# Table of films that contain copper with their computed surface energy and mean nearest-neighbour distance

What you see in the table are the surface energy and mean nearest-neighbour distance of 17 films that contain copper, calculated with MACE-MPA-0 using MACE 0.3.16.

```
crystal          crystal structure    film  surface energy (J/m²)  mean nearest-neighbour distance (Å)
NiCuAgSn(110)                F-43m   8.9 Å                   0.76                                 2.65
Cu3AuSn4(10-10)              P-3m1   7.2 Å                   0.57                                 2.62
CeCuAgGe2(100)               I-4m2   4.2 Å                   1.03                                 2.60
Ni2CuSn(100)                  Ama2   6.5 Å                   1.18                                 2.56
NaCuSe(100)                 P4/nmm   4.0 Å                   0.36                                 2.55
Cu4Pt(001)                    Immm  13.2 Å                   1.62                                 2.54
NiCu4(001)                    C2/m  16.3 Å                   1.51                                 2.51
NbCu(11-20)              NiAs type   4.0 Å                   1.02                                 2.50
Co3Cu(111)              Cu3Au type   4.1 Å                   1.87                                 2.44
Co2Cu(100)                    C2/m   9.0 Å                   2.00                                 2.44
TiCoCu2(110)                  P4mm   8.6 Å                   1.58                                 2.41
AlNiCu(11-20)                 P3m1   4.0 Å                   1.47                                 2.41
CoNiCu(110)                   I4mm   3.5 Å                   1.98                                 2.39
MgCu4P2(001)              P4_2/mnm   9.3 Å                   0.79                                 2.35
CuCl(11-20)               wurtzite   3.8 Å                   0.00                                 2.24
Sr2CuO3(010)                  Immm   8.0 Å                   0.92                                 2.11
CuWO4(010)                    P2/c  16.6 Å                   0.85                                 1.89
```

Of all the crystals here, NiCuAgSn(110) has the largest mean nearest-neighbour distance, at 2.65 Å, and CuWO4(010) has the smallest, at 1.89 Å. Knowing the mean nearest-neighbour distance of a crystal here doesn't let you guess its surface energy. There is no clear pattern between them. NaCuSe(100) and Cu4Pt(001) have nearly the same mean nearest-neighbour distance, 2.55 Å and 2.54 Å, but their surface energy differs clearly: 0.36 J/m² against 1.62 J/m².